## Point defects in crystals that contain tin: calculated maximum atomic spin moment and gap between filled and empty levels

Below are the maximum atomic spin moment and gap between filled and empty levels for 12 point defects in crystals that contain tin. All values come from PBEsol calculations that I ran in CP2K 2026.2. The crystal structures were relaxed beforehand with r2SCAN.

```
crystal     crystal structure                                      defect  max. spin moment of an atom (μB)  gap between filled and empty levels (eV)
Cu2ZnSnS4                 I-4                  Cr-doped, cell of 32 atoms                              3.96                                      0.00
Sn3N4                   Fd-3m                  Ga-doped, cell of 28 atoms                              0.14                                      0.00
Sr4SnO6                  R-3c                  Sb-doped, cell of 44 atoms                              0.39                                      0.00
Mg2SiSnO6                  R3                  Sb-doped, cell of 40 atoms                              0.42                                      0.00
SiGeSn2O8                Immm                   P-doped, cell of 24 atoms                              0.87                                      0.00
Si3GeSn2N8                 Pm                  Sb-doped, cell of 28 atoms                              0.41                                      0.00
Si2GeSnO8                  Pm  Si vacancy (site 2 of 2), cell of 47 atoms                              0.69                                      0.00
SiSn6O8                 F-43m                  Ga-doped, cell of 30 atoms                              0.64                                      0.05
SiGe4SnN8                 I-4                  In-doped, cell of 28 atoms                              0.47                                      0.08
BaZr2SnO6                Pmm2                  Au-doped, cell of 40 atoms                              0.35                                      0.25
Pt2SnS6                     –           Br-doped, sheet, cell of 27 atoms                              0.43                                      0.26
HfSnO4                 Pmn2_1                                     6.25% N                              0.92                                      0.67
```

No crystal in the table exceeds Cr-doped Cu2ZnSnS4 in maximum atomic spin moment (3.96 μB), and none falls below Ga-doped Sn3N4 (0.14 μB). There is no consistent pattern linking gap between filled and empty levels to maximum atomic spin moment among these entries.